# Density of states near the Fermi level, mean nearest-neighbour distance and work function for a set of films with (110) faces that contain copper

We report the density of states near the Fermi level, mean nearest-neighbour distance and work function of 8 films with (110) faces that contain copper, calculated at the LDA level with SIESTA.

| crystal | crystal structure | film | DOS within 0.2 eV of the Fermi level (states/eV per atom) | mean nearest-neighbour distance (Å) | work function (eV) |
|---|---|---|---|---|---|
| Cu(110) | fcc | 18.9 Å | 0.27 | 2.460 | 4.5 |
| Ga6In4Cu5(110) | – | 10 Å, In at the surface | 0.32 | 2.465 | 4.3 |
| Ga2Cu(110) | – | 10 Å, Ga at the surface | 0.32 | 2.460 | 4.6 |
| Cu2AuSn3(110) | C2/m | 8.2 Å | 0.44 | 2.590 | 4.5 |
| Ga6Cu5Pt4(110) | – | 10 Å, Pt at the surface | 0.46 | 2.425 | 5.3 |
| Fe3Ni5Cu2(110) | – | 9 Å, Cu at the surface | 0.82 | 2.396 | 4.8 |
| Cu3Rh(110) | – | 10 Å, Rh at the surface | 0.89 | 2.473 | 5.0 |
| Ga6Co4Cu5(110) | – | 10 Å, Co at the surface | 0.90 | 2.316 | 4.7 |

The data show a tendency for work function to be larger where density of states near the Fermi level is higher. This does not hold for Ga6Co4Cu5(110) and Ga6Cu5Pt4(110): Ga6Co4Cu5(110) has the higher density of states near the Fermi level (0.90 states/eV per atom against 0.46 states/eV per atom), but its work function is smaller (4.7 eV against 5.3 eV). Across the set, work function spans 4.3 eV (Ga6In4Cu5(110)) to 5.3 eV (Ga6Cu5Pt4(110)).